Electron affinity and band gap of films that contain chlorine

This table holds electron affinity and band gap for 19 films that contain chlorine, all calculated in GPAW 26.7.0 at the PBE0@PBE level. Structures were relaxed beforehand with PBEsol.

```
crystal           crystal structure                     film  electron affinity (eV)  band gap (eV)
K2PtCl6(110)                  Fm-3m                   10.3 Å                    4.46           3.98
AgBiSCl2(100)                  Cmcm                    6.0 Å                    3.65           3.69
AgCl(001)                 rock salt                   10.9 Å                    3.64           3.33
ZnCl2(100)                   Pna2_1                    9.6 Å                    3.06           5.55
Mg2PCl(11-20)                 P-6m2                    4.5 Å                    2.69           3.51
LiAgCl2(11-20)                 R-3m                    3.7 Å                    2.47           6.13
Li4PCl(11-20)                  R-3m                    6.3 Å                    2.21           2.64
NaAgCl2(001)                      –  11 Å, Na at the surface                    2.15           4.02
RbBa2PCl2(11-20)              P-6m2                    6.7 Å                    1.46           1.70
Ca2BrCl3(11-20)               P-6m2                   11.8 Å                    1.42           6.13
BaCl2(10-10)                  P-62m                   13.8 Å                    1.38           6.85
Na2BrCl(110)                 P4/mmm                    5.8 Å                    1.35           6.68
BaCaH2Cl2(100)                    –   9 Å, Ca at the surface                    1.16           5.91
RbKCl2(11-20)                  R-3m                   11.3 Å                    0.83           6.32
BaCSNCl(010)                 P2_1/m                    9.2 Å                    0.81           5.95
KCl(001)                  rock salt                   12.4 Å                    0.64           7.03
RbCl(001)                 rock salt                   19.6 Å                    0.63           6.84
BaHCl(100)                        –   9 Å, Ba at the surface                    0.61           5.36
CsMgCl3(10-10)             P6_3/mmc                    6.2 Å                    0.56           7.06
```

Of all entries, CsMgCl3(10-10) shows the largest band gap (7.06 eV) and RbBa2PCl2(11-20) the smallest (1.70 eV). In most pairs of crystals, the one with the larger band gap has the smaller electron affinity. An exception: BaCl2(10-10) has a larger band gap than BaHCl(100) (6.85 eV, 5.36 eV), while its electron affinity of 1.38 eV is larger than the 0.61 eV of BaHCl(100).